Band gaps of crystals that contain magnesium

These 9 crystals that contain magnesium are listed with their band gaps, which we calculated with AM05 in Quantum ESPRESSO. Structure relaxation was done first, with PBE, and the values here build on those structures. Unlike the other columns, the mean atomic mass is fixed by the formula rather than calculated.

| crystal | structure | band gap (eV) | mean atomic mass (u) |
|---|---|---|---|
| Mg3ZnO4 | P4/mmm | 2.4 | 25.29 |
| Mg2SeS | P-4m2 | 2.8 | 39.91 |
| Mg2ZrHfO6 | P4/mmm | 0.8 | 41.43 |
| MgZn2CdS4 | P3m1 | 1.6 | 49.46 |
| MgSn2O3 | P2_1/m | 1.2 | 51.62 |
| MgPd3 | Cmmm | 0.0 | 85.89 |
| MgHg3Sn2Se8 | C2 | 0.4 | 106.80 |
| MgTa11Si8 | P4/m | 0.0 | 111.97 |
| MgAu3 | Cmmm | 0.0 | 153.80 |

On the whole, the crystals with a larger band gap are the ones with a lower mean atomic mass. The trend fails for Mg2SeS and Mg3ZnO4. Mg2SeS leads in band gap, 2.8 eV to 2.4 eV, and yet its mean atomic mass of 39.91 u is higher than the 25.29 u of Mg3ZnO4.

AM05 tends to give band gaps that are smaller than measured.